Calculated volume per atom, density and density of states near the Fermi level for crystals of space group P2_1/m

This table contains calculated values of volume per atom, density and density of states near the Fermi level for 8 crystals of space group P2_1/m. The calculations used PBE and were carried out in Quantum ESPRESSO. The mean atomic mass follows from the chemical formula and is therefore not an output of the calculations.

| crystal | volume per atom (Å³) | density (g/cm³) | DOS within 0.2 eV of the Fermi level (states/eV per atom) | mean atomic mass (u) |
|---|---|---|---|---|
| FeCoB2 | 7.8 | 7.2 | 0.6 | 34.10 |
| FeCo | 11.5 | 8.3 | 0.9 | 57.39 |
| Ti2SiC | 13.0 | 4.3 | 0.5 | 33.96 |
| NiPtGe2 | 15.3 | 10.8 | 0.4 | 99.76 |
| Zr2CoP | 16.7 | 6.8 | 0.8 | 68.09 |
| CaSb2 | 28.7 | 5.5 | 0.3 | 94.53 |
| Sn3Se2 | 29.4 | 5.8 | 0.2 | 102.81 |
| Sn3Te2 | 33.3 | 6.1 | 0.4 | 122.27 |

Crystals with a larger volume per atom mostly have a higher mean atomic mass as well. Compare Ti2SiC (volume per atom 13.0 Å³, mean atomic mass 33.96 u) with FeCoB2 (volume per atom 7.8 Å³, mean atomic mass 34.10 u). Here the crystal with the larger volume per atom has the lower mean atomic mass. The largest volume per atom in the table belongs to Sn3Te2 (33.3 Å³), the smallest to FeCoB2 (7.8 Å³). Splitting the table into the 3 crystals that contain cobalt and the remainder gives mean volumes per atom of 12.0 Å³ and 23.9 Å³, respectively.